Crystals that contain copper: Young's modulus and volume per atom

What follows is a table of Young's modulus and volume per atom for 6 crystals that contain copper, computed with PET-OMat-S in UPET 0.3.1. I should add that the mean atomic mass was not calculated in the runs. You get it from the formula alone.

| crystal | structure | mean atomic mass (u) | Young's modulus (GPa) | volume per atom (Å³) |
|---|---|---|---|---|
| CuAuSn2 | Pmma | 124.5 | 60.32 | 21.79 |
| BaNiCu2 | R3m | 80.8 | 57.46 | 21.04 |
| Zr2Ti2CuAg | P4mm | 74.9 | 92.08 | 18.43 |
| CoCuAs4 | P-1 | 70.4 | 100.37 | 17.73 |
| CuAu3 | Cu3Au type | 163.6 | 66.77 | 16.48 |
| Al4NiCuIr2 | Cmmm | 76.8 | 206.30 | 13.22 |

The Young's modulus is highest for Al4NiCuIr2 (206.30 GPa) and lowest for BaNiCu2 (57.46 GPa). As a rough guide, the crystals whose volume per atom is larger are mostly the ones whose Young's modulus is lower. Compare CuAuSn2 with BaNiCu2: the volume per atom is 21.79 Å³ for CuAuSn2 and 21.04 Å³ for BaNiCu2, so CuAuSn2 has the larger volume per atom. Even so, its Young's modulus of 60.32 GPa is higher than the 57.46 GPa of BaNiCu2.